Calculations with PBEsol in Quantum ESPRESSO 7.5 supplied the maximum atomic spin moment, gap between filled and empty levels and distance to the site's neighbours of the 8 gold-doped crystals shown in the table.

```
crystal,crystal structure,defect,max. spin moment of an atom (μB),gap between filled and empty levels (eV),mean distance to neighbours (Å)
Rb2MgF4,I4/mmm,"Au-doped, cell of 35 atoms",0.513,0.58,2.2438
Mg2TiGeO6,R3,"Au-doped, cell of 40 atoms",0.423,0.42,2.2571
ZnCl2,I-42d,"Au-doped, cell of 30 atoms",0.393,0.25,2.4055
Al2CdS4,I-4,"Au-doped, cell of 35 atoms",0.238,0.10,2.4457
TiZnO3,R3c,"Au-doped, cell of 40 atoms",0.408,0.00,2.2836
ZnSnO3,R3c,"Au-doped, cell of 40 atoms",0.446,0.00,2.1842
NiCO3,R-3c,"Au-doped, cell of 40 atoms",1.521,0.00,2.2652
ZnGeN2,R3m,"Au-doped, cell of 28 atoms",0.174,0.00,2.1751
```

A close match in distance to the site's neighbours between Au-doped Mg2TiGeO6 (2.2571 Å) and Au-doped NiCO3 (2.2652 Å) does not extend to the gap between filled and empty levels, which is 0.42 eV and 0.00 eV respectively. Knowing the distance to the site's neighbours of one of these crystals gives little indication of its gap between filled and empty levels. The 4 crystals that contain zinc have a mean gap between filled and empty levels of 0.06 eV. For the others, the mean is 0.27 eV.